Calculated density of states near the Fermi level and work function for a set of films with (110) faces

We report the density of states near the Fermi level and work function of 7 films with (110) faces. All values were obtained from MS2 calculations performed with GPAW 26.7.0. Prior to these calculations, all structures had been relaxed using PBE.

```
crystal,crystal structure,film,DOS within 0.2 eV of the Fermi level (states/eV per atom),work function (eV)
RhIr(110),Pmmm,4.4 Å,1.569,5.39
Ta(110),–,"9 Å, Ta at the surface",1.322,4.90
GaCo(110),CsCl type,12.2 Å,0.482,4.89
Fe(110),bcc,10.0 Å,1.087,4.85
TaNb(110),–,"9 Å, Nb at the surface",1.223,4.65
ZnNi(110),–,"8 Å, Zn at the surface",0.470,4.63
ZnNi2Hg(110),–,"8 Å, Hg at the surface",0.635,4.62
```

In general, the work function is larger where the density of states near the Fermi level is higher, although the relation is not strict. One departure from the trend concerns TaNb(110) and GaCo(110): the density of states near the Fermi level of TaNb(110) is higher (1.223 states/eV per atom versus 0.482 states/eV per atom), yet its work function (4.65 eV) is smaller than that of GaCo(110) (4.89 eV). The largest work function in the table, 5.39 eV, belongs to RhIr(110), and the smallest, 4.62 eV, to ZnNi2Hg(110).